# Distance to the site's neighbours and change in volume per atom of point defects in crystals that contain palladium

With CHGNet 0.3.0 in the chgnet package, the distance to the site's neighbours and change in volume per atom were calculated for 14 point defects in crystals that contain palladium. The table collects the results.

| crystal | crystal structure | defect | mean distance to neighbours (Å) | change in volume (%) |
|---|---|---|---|---|
| Ni3Pd | Cu3Au type | 4.17% Au | 2.6551 | 2.19 |
| SrPdAs | P6_3/mmc | Cd-doped, cell of 24 atoms | 2.6519 | 2.03 |
| HfTaPd2Si4 | Pm | 25% Pt, −1% biaxial strain in the (100) plane | 2.6741 | 1.10 |
| CaPdF6 | R-3 | La-doped, cell of 32 atoms | 2.3608 | 1.04 |
| FePd3 | Cu3Au type | Ga-doped, cell of 32 atoms | 2.7606 | 0.77 |
| PdPtSi2 | P2_1/m | 25% Ag | 2.7491 | 0.54 |
| InPd | P4/mmm | 6.25% Hg, +1% biaxial strain in the (001) plane | 2.9308 | 0.12 |
| PdPb2 | I4/mcm | 12.5% Pt | 2.9893 | 0.09 |
| SrPd2Ge2 | I4/mmm | K-doped, cell of 25 atoms | 3.4725 | 0.02 |
| Co2PdSi6 | P-3m1 | Mo-doped, cell of 36 atoms | 2.5615 | −0.30 |
| PdPt4 | C2/m | 3.57% Ni, +0.5% biaxial strain in the (001) plane | 2.7564 | −0.67 |
| Pd | fcc | 6.25% Re | 2.7282 | −0.72 |
| PdSe2 | Pa-3 | Ir-doped, cell of 24 atoms | 2.5267 | −0.93 |
| PdPt3Si2Ge2 | Pm | 25% Al | 2.7197 | −0.94 |

Between change in volume per atom and distance to the site's neighbours there is no evident trend across the listed crystals. Of all entries, K-doped SrPd2Ge2 has the largest distance to the site's neighbours (3.4725 Å) and La-doped CaPdF6 the smallest (2.3608 Å).